## A table of maximum atomic spin moment and density of states near the Fermi level for crystals that contain iron

Using BLYP in Quantum ESPRESSO, we calculated the maximum atomic spin moment and density of states near the Fermi level of 16 crystals that contain iron, and the results are listed below. Structure relaxation was done separately, with PBEsol, ahead of the calculations reported here. The column for mean atomic mass is taken from the formula of each crystal, not from the calculations.

```
crystal             structure  mean atomic mass (u)  max. spin moment of an atom (μB)  DOS within 0.2 eV of the Fermi level (states/eV per atom)
MnFe3NiPt                  Pm                  79.4                              2.56                                                       1.22
AlFe                    P2_13                  41.4                              1.69                                                       0.97
Fe3NiCuPt                  Pm                  80.8                              2.64                                                       0.86
FeGe                    P2_13                  64.2                              1.13                                                       0.84
FeCoCuPd                 Pmmm                  71.2                              2.92                                                       0.81
Fe2Pd                  I4/mmm                  72.7                              2.76                                                       0.80
Fe2Ni                  I4/mmm                  56.8                              2.48                                                       0.75
FeCo                CsCl type                  57.4                              2.73                                                       0.74
Fe3CoB4                    Pm                  33.7                              1.21                                                       0.70
Mg2Fe3Co3C2              P4mm                  41.7                              1.36                                                       0.68
FePd                   P4/mmm                  81.1                              2.92                                                       0.64
FePt                   P4/mmm                 125.5                              2.89                                                       0.62
FeNi                   P4/mmm                  57.3                              2.58                                                       0.61
Fe2MoB4                  Immm                  35.8                              0.70                                                       0.54
FePbO3       cubic perovskite                  62.2                              2.62                                                       0.26
BaFeO3       cubic perovskite                  48.2                              2.73                                                       0.23
```

In most cases, the crystals with a larger maximum atomic spin moment also show a higher mean atomic mass. Exceptions exist. For BaFeO3, the maximum atomic spin moment is 2.73 μB and the mean atomic mass 48.2 u, for FeGe they are 1.13 μB and 64.2 u, so the maximum atomic spin moment of BaFeO3 is larger while its mean atomic mass is lower. A similar maximum atomic spin moment does not guarantee a similar mean atomic mass. For FeCoCuPd the values are 2.92 μB and 71.2 u, for FePt they are 2.89 μB and 125.5 u.